Comparing density and formation energy among crystals that contain nitrogen

The following table gives calculated values for the density and formation energy of 8 crystals that contain nitrogen. The calculations were carried out in UPET 0.3.1 with PET-OMAD-S. The column of mean atomic masses requires no calculation of this kind, since it is determined by the formula alone.

```
crystal           density (g/cm³)  formation energy (eV/atom)  mean atomic mass (u)
MoPN3 (Amm2)                4.232                       -0.40                 33.79
Sc5InN6 (Cm)                4.385                       -1.61                 35.30
HfSi4GeN8 (Pm)              4.785                       -1.03                 33.97
B4SbN3 (P3m1)               4.922                       -0.29                 25.88
InBPN (R3m)                 5.156                       -0.22                 42.65
In3PN2 (P3m1)               6.055                        0.07                 67.24
InBN2 (P-4m2)               6.425                       -0.10                 38.41
Li2TaSbN4 (C2/m)            7.220                       -0.55                 46.58
```

There is a general tendency for the density to be higher where the mean atomic mass is higher. The tendency does not hold for every pair. Compare Sc5InN6 and B4SbN3: Sc5InN6 has the higher mean atomic mass (35.30 u against 25.88 u), while its density is lower (4.385 g/cm³ against 4.922 g/cm³). Although the atoms of Sc5InN6 are heavier on average than those of B4SbN3, Sc5InN6 has the lower density. This follows from the volumes per atom, 13.4 Å³ for Sc5InN6 and 8.7 Å³ for B4SbN3. Density equals mean atomic mass divided by volume per atom, and here the larger volume outweighs the larger mass.